**Point defects in crystals that contain iridium: distance to the site's neighbours, maximum atomic spin moment and density of states near the Fermi level**

Here we compare 8 point defects in crystals that contain iridium. For each, the table gives the distance to the site's neighbours, maximum atomic spin moment and density of states near the Fermi level. These were calculated with PBEsol, using the unnamed code.

| crystal | crystal structure | defect | mean distance to neighbours (Å) | max. spin moment of an atom (μB) | DOS within 0.4 eV of the Fermi level (states/eV per atom) |
|---|---|---|---|---|---|
| VIr3 | Cu3Au type | Mn-doped, cell of 32 atoms | 2.69 | 2.9 | 0.676 |
| Mn2IrGe | F-43m | 25% Sb | 2.62 | 3.0 | 0.734 |
| CrIr3 | Cu3Au type | Pt-doped, cell of 32 atoms | 2.69 | 1.7 | 0.755 |
| Nb3Ir | Pm-3n | Mn-doped, cell of 32 atoms | 2.93 | 2.2 | 0.782 |
| Co5Ir5Ru2 | P3m1 | 25% Pt | 2.65 | 1.8 | 1.152 |
| Co3Ir2 | P-6m2 | 25% Ni | 2.52 | 1.7 | 1.213 |
| TaCo4Ir | F-43m | Fe-doped, cell of 24 atoms | 2.32 | 2.2 | 1.304 |
| Co3Ir | Cmmm | 16.7% Zn | 2.55 | 1.6 | 1.445 |

Look at the density of states near the Fermi level and the maximum atomic spin moment side by side. Where the density of states near the Fermi level is higher, the maximum atomic spin moment is mostly smaller. An exception appears with Fe-doped TaCo4Ir and Pt-doped CrIr3. Of the two, Fe-doped TaCo4Ir has the higher density of states near the Fermi level: 1.304 states/eV per atom versus 0.755 states/eV per atom. Its maximum atomic spin moment, however, is larger: 2.2 μB versus 1.7 μB.